## Calculated ionisation energy and minimum direct gap for films with (010) faces

The table lists 6 films with (010) faces with their ionisation energy and minimum direct gap. All values were calculated with HSEsol in VASP. A prior relaxation with PBE provided the crystal structures.

```
crystal         crystal structure             film  ionisation energy (eV)  minimum direct gap (eV)
AgBiS(010)                   Pnma            4.4 Å                    5.50                      1.0
HfTiO4(010)                P2_1/m            7.3 Å                    8.53                      5.1
SiGe(010)                      Cm  4.0 Å, H-capped                    5.54                      2.8
Sn2Sb2Se5(010)                 Cm           11.8 Å                    5.28                      1.5
TiO2(010)                    Pbca            4.6 Å                    9.26                      4.9
BiSeI(010)                   Pnma            6.3 Å                    6.13                      2.1
```

Crystals with a larger minimum direct gap tend to have a higher ionisation energy as well. The rule is not strict. Compare HfTiO4(010) and TiO2(010). The minimum direct gap of HfTiO4(010) is larger, at 5.1 eV against 4.9 eV. Yet its ionisation energy is lower: 8.53 eV against 9.26 eV. At the top of the range lies TiO2(010), with an ionisation energy of 9.26 eV. At the bottom lies Sn2Sb2Se5(010), with 5.28 eV.